This table covers 16 films that contain tellurium. Its columns give the minimum direct gap and ionisation energy. The numbers come from PBE calculations run in the unnamed plane-wave code.

```
crystal,crystal structure,film,minimum direct gap (eV),ionisation energy (eV)
SnPb2Te2Se(10-10),P-3m1,11.8 Å,0.48,4.42
Sn4PbTe4Se(110),I4mm,12.8 Å,0.52,4.22
CdPbTe2(10-10),R-3m,6.5 Å,0.64,4.74
LiGaTe2(11-20),R3m,11.0 Å,0.68,5.21
Pb6Te2SeS3(100),C2/m,13.2 Å,0.96,4.68
Cd6TeSe2S3(10-10),P31m,19.5 Å,1.00,5.58
ZnCdHgTe3(010),Imm2,6.9 Å,1.15,5.10
ZnCd3Te2Se2(11-20),P3m1,11.1 Å,1.26,5.39
Zn2Cd2Te3Se(11-20),R3m,11.1 Å,1.27,5.31
MgHgTeSe(11-20),R3m,9.0 Å,1.41,5.50
MgCd4Te4S(010),Cm,9.1 Å,1.60,5.53
Ga2TeS2(100),I4_1md,14.5 Å,1.85,5.33
MgCdTe2(11-20),R3m,9.3 Å,1.86,5.58
Mg2Cd2TeSe3(11-20),P3m1,8.8 Å,1.89,5.87
AlAgTe2(11-20),R-3m,8.2 Å,2.23,5.54
Mg6Te2SeS3(10-10),P31m,12.8 Å,2.55,5.95
```

Which crystal has the highest ionisation energy? The answer is Mg6Te2SeS3(10-10), with 5.95 eV. The lowest ionisation energy is found for Sn4PbTe4Se(110), with 4.22 eV. A pattern appears when we sort by ionisation energy. As the ionisation energy becomes higher, the minimum direct gap mostly becomes larger. Some crystals may break the pattern. The trend has exceptions, and Cd6TeSe2S3(10-10) and Ga2TeS2(100) are one example. Cd6TeSe2S3(10-10) has a higher ionisation energy than Ga2TeS2(100) (5.58 eV versus 5.33 eV). Still, the minimum direct gap of Cd6TeSe2S3(10-10) is smaller (1.00 eV versus 1.85 eV). Look at Cd6TeSe2S3(10-10) and AlAgTe2(11-20). They nearly share the same ionisation energy: 5.58 eV against 5.54 eV. But the minimum direct gap of Cd6TeSe2S3(10-10) is 1.00 eV, while that of AlAgTe2(11-20) is 2.23 eV. Take the 4 crystals that contain lead. Their ionisation energy averages 4.51 eV. The other crystals average 5.49 eV.